### Crystals that contain sodium: formation energy and entropy at 298 K

Here we look at 8 crystals that contain sodium. For each one, the formation energy and entropy at 298 K were calculated with PBEsol, using Quantum ESPRESSO 7.5.

```
crystal	structure	formation energy (eV/atom)	entropy at 298 K (J/(K·mol of atoms))
NaLiNb2O6	R3	-2.595	19.73
NaNbO3	R3c	-2.579	21.18
Na4HF3	Pm-3m	-2.103	24.34
NaReO4	I4_1/a	-1.853	25.73
NaZnP	P4/nmm	-0.401	32.02
NaZn2	cubic Laves	0.015	39.04
Na2CdPb	F-43m	-0.154	46.48
KNa3I4	Pm-3m	-1.448	51.37
```

There is a tendency here: the higher the formation energy, the higher the entropy at 298 K. It does not hold for every pair. Not every pair follows this. The entropy at 298 K of NaZn2 (39.04 J/(K·mol of atoms)) is lower than that of KNa3I4 (51.37 J/(K·mol of atoms)), even though NaZn2 has a higher formation energy, 0.015 eV/atom against −1.448 eV/atom. Splitting the table in two is useful here: the 3 crystals that contain oxygen average 22.21 J/(K·mol of atoms) in entropy at 298 K, and the others average 38.65 J/(K·mol of atoms).